Shear modulus, Poisson's ratio and longitudinal speed of sound in crystals that contain aluminium

Here we compare shear modulus, Poisson's ratio and longitudinal speed of sound for 6 crystals that contain aluminium. The values come from calculations with PBE+D3(BJ)-ATM, run in the unnamed code.

```
crystal             shear modulus (GPa)  Poisson's ratio  longitudinal speed of sound (km/s)
AlGaIn2O6 (P-6m2)                    81            0.306                                 6.9
AlGaIn2AsP3 (Cm)                     37            0.278                                 5.3
Al2In2AsP3 (Cmm2)                    36            0.285                                 5.5
Sc3AlN4 (P4/mmm)                    166            0.190                                10.1
AlGaIn2Se6 (P-6m2)                   19            0.360                                 4.0
AlGaIn2S6 (P-6m2)                    30            0.336                                 5.4
```

Of all the crystals here, Sc3AlN4 has the highest longitudinal speed of sound. Its value is 10.1 km/s. The lowest longitudinal speed of sound is that of AlGaIn2Se6, 4.0 km/s. As a rule, a higher longitudinal speed of sound goes with a higher shear modulus. Some crystals may not follow it. One exception is Al2In2AsP3 compared with AlGaIn2AsP3. The longitudinal speed of sound of Al2In2AsP3 is higher (5.5 km/s against 5.3 km/s). Its shear modulus, 36 GPa, is still lower than the 37 GPa of AlGaIn2AsP3. In the series AlGaIn2O6 6.9 km/s, AlGaIn2S6 5.4 km/s, AlGaIn2Se6 4.0 km/s, only one element is replaced, down the same group. The longitudinal speed of sound drops step by step.